The table below lists the band gap and ionisation energy of 6 sheets that contain iodine, calculated with r2SCAN+rVV10 in VASP. All structures were first relaxed with PBE+D3(BJ) and then used as they were.

| crystal | form | band gap (eV) | ionisation energy (eV) |
|---|---|---|---|
| NaGeI3 | 2 layers | 2.86 | 6.2 |
| BiI3 | 2 layers | 2.77 | 6.7 |
| SbI3 | 3 layers | 2.27 | 6.2 |
| AgI | 2 layers | 2.02 | 5.8 |
| NbIBrO | 2 layers | 1.12 | 5.6 |
| CrI2 | 2 layers | 0.39 | 4.8 |

The ionisation energy and the band gap broadly follow each other in this table: where one is higher, the other is mostly larger. An example that does not fit is BiI3, whose ionisation energy (6.7 eV) is higher than that of NaGeI3 (6.2 eV), although its band gap (2.77 eV) is smaller than that of NaGeI3 (2.86 eV).